In the table below, 7 zinc-doped crystals are listed together with their maximum atomic spin moment and maximum gap near the Fermi level, which were calculated with r2SCAN using the unnamed plane-wave code.

<table>
<tr><th>crystal</th><th>crystal structure</th><th>defect</th><th>max. spin moment of an atom (μB)</th><th>max. gap near the Fermi level (eV)</th></tr>
<tr><td>InAgO2</td><td>R-3m</td><td>Zn-doped, cell of 28 atoms</td><td>0.07</td><td>0.83</td></tr>
<tr><td>Li7TaO6</td><td>R3</td><td>Zn-doped, cell of 28 atoms</td><td>0.11</td><td>3.12</td></tr>
<tr><td>ScGaCu2O4</td><td>P-3m1</td><td>Zn-doped, cell of 32 atoms</td><td>0.12</td><td>1.71</td></tr>
<tr><td>ScInCu2O4</td><td>P-3m1</td><td>Zn-doped, −1% biaxial strain in the (0001) plane, cell of 32 atoms</td><td>0.12</td><td>1.52</td></tr>
<tr><td>In2Si2O7</td><td>C2/m</td><td>Zn-doped, cell of 33 atoms</td><td>0.13</td><td>3.57</td></tr>
<tr><td>NbInO4</td><td>P2/c</td><td>Zn-doped, cell of 24 atoms</td><td>0.14</td><td>3.72</td></tr>
<tr><td>MgAl2O4</td><td>Imma</td><td>Zn-doped, cell of 28 atoms</td><td>0.15</td><td>4.87</td></tr>
</table>

For most entries, a larger maximum atomic spin moment is accompanied by a larger maximum gap near the Fermi level. Zn-doped ScInCu2O4 and Zn-doped Li7TaO6 run against this tendency. Although Zn-doped ScInCu2O4 has the larger maximum atomic spin moment (0.12 μB, compared with 0.11 μB for Zn-doped Li7TaO6), its maximum gap near the Fermi level of 1.52 eV is smaller than the 3.12 eV of Zn-doped Li7TaO6. In this set, the maximum atomic spin moment is largest for Zn-doped MgAl2O4 and smallest for Zn-doped InAgO2, with values of 0.15 μB and 0.07 μB.